### Point defects in crystals that contain tungsten: calculated density of states near the Fermi level and distance to the site's neighbours

The table below lists the density of states near the Fermi level and distance to the site's neighbours of 12 point defects in crystals that contain tungsten, all of which were calculated with PBEsol in VASP.

| crystal | crystal structure | defect | DOS within 0.4 eV of the Fermi level (states/eV per atom) | mean distance to neighbours (Å) |
|---|---|---|---|---|
| NbWSeS3 | – | 25% Cl, sheet | 0.40 | 2.485 |
| Ba2FeWO6 | Fm-3m | Ga-doped, cell of 40 atoms | 0.20 | 2.026 |
| WSi2 | I4/mmm | 10% Sn, +2% biaxial strain in the (001) plane | 0.14 | 2.728 |
| Cu5W | P6_322 | 16.7% Nb | 0.64 | 2.611 |
| Al5W3 | Pmmm | 10% Cd | 0.61 | 2.840 |
| NbCo4W | F-43m | Fe-doped, cell of 24 atoms | 1.51 | 2.734 |
| Nb2WMoO8 | Pmmm | 4.17% As | 0.46 | 2.369 |
| GaW3 | Pm-3n | Zn-doped, cell of 32 atoms | 0.37 | 2.760 |
| WMoSi4 | P2_1/m | 6.25% Bi | 0.18 | 2.749 |
| AlWN2 | P3m1 | 11.1% Co | 0.47 | 1.844 |
| W2Si3Ge | P2/m | Zn-doped, cell of 24 atoms | 0.25 | 2.647 |
| TaWO4 | Cmmm | 25% Br | 0.42 | 2.598 |

Across this table, the density of states near the Fermi level and the distance to the site's neighbours show no clear relation to each other. If only the 3 crystals that contain oxygen are considered, the average distance to the site's neighbours is 2.331 Å, whereas the other crystals give an average of 2.600 Å.